### Formation energy and lattice parameter a of crystals with the rock-salt structure

For 8 crystals with the rock-salt structure I calculated formation energy and lattice parameter a with RPBE. The runs were done in GPAW 26.7.0, and the results are in the table.

```
crystal  formation energy (eV/atom)  a (Å)
InP                           0.023  5.578
GaP                           0.003  5.212
HfN                          −1.489  4.574
TaC                          −0.651  4.497
NbN                          −0.820  4.430
TiN                          −1.506  4.278
VN                           −0.752  4.156
SiC                           0.522  4.086
```

Of all entries, InP has the largest lattice parameter a, at 5.578 Å. SiC has the smallest, at 4.086 Å. In this set, formation energy does not follow lattice parameter a in any clear way. 4 of the crystals contain nitrogen. Their mean lattice parameter a is 4.359 Å, compared with 4.843 Å for the rest.